UPET calculations with PET-OMat-S supplied the elastic constant C11, elastic constant C12 and density of the 6 crystals of space group P-6m2 tabulated below.

```
crystal	C11 (GPa)	C12 (GPa)	density (g/cm³)
Na6SiS	27	25.1	1.6
Ni2Ru2SiGe	341	209.5	9.3
ZrHfFe4	185	57.4	9.6
Cd2Ni6HgPb3	159	75.2	10.7
RbTl6Au4	44	33.5	11.3
Co2Pt2SiGe	187	320.0	12.5
```

Crystals with a higher elastic constant C11 tend to have a higher elastic constant C12 as well. Ni2Ru2SiGe runs against this tendency: its elastic constant C11 of 341 GPa is higher than that of Co2Pt2SiGe (187 GPa), yet its elastic constant C12, 209.5 GPa, is lower than the 320.0 GPa of Co2Pt2SiGe. Similar elastic constant C11 does not imply similar elastic constant C12: ZrHfFe4 (185 GPa, 57.4 GPa) and Co2Pt2SiGe (187 GPa, 320.0 GPa) show this.